### Computed values of volume per atom and entropy at 298 K for crystals of three elements

For 11 crystals of three elements, the volume per atom and entropy at 298 K were calculated with PET-OMAD-S, using UPET, and are given below.

| crystal | volume per atom (Å³) | entropy at 298 K (J/(K·mol of atoms)) |
|---|---|---|
| AlB3N4 (Cm) | 7.0 | 5.9 |
| B3PN2 (Imm2) | 7.6 | 6.3 |
| MgGeN2 (I-42d) | 11.8 | 15.0 |
| TaRuW2 (F-43m) | 15.6 | 35.3 |
| AlPO4 (I-4) | 15.8 | 16.4 |
| TiPtGe (half-Heusler) | 17.3 | 31.0 |
| LiAlSn (half-Heusler) | 21.6 | 30.6 |
| Ca3SbN (Pm-3m) | 22.1 | 30.3 |
| La4PSe3 (Pm-3m) | 27.2 | 40.1 |
| KInTe2 (I4/mcm) | 33.3 | 47.7 |
| Rb2BrCl (P4/mmm) | 37.7 | 51.7 |

In most cases, a larger volume per atom went with a higher entropy at 298 K. One counterexample was Ca3SbN, whose volume per atom of 22.1 Å³ was larger than that of TaRuW2, at 15.6 Å³. Its entropy at 298 K, 30.3 J/(K·mol of atoms), was nevertheless lower than the 35.3 J/(K·mol of atoms) found for TaRuW2. The calculated entropy at 298 K was highest for Rb2BrCl (51.7 J/(K·mol of atoms)) and lowest for AlB3N4 (5.9 J/(K·mol of atoms)). Of the crystals in the table, 4 contain nitrogen. Their entropy at 298 K averaged 14.4 J/(K·mol of atoms), whereas the others averaged 36.1 J/(K·mol of atoms).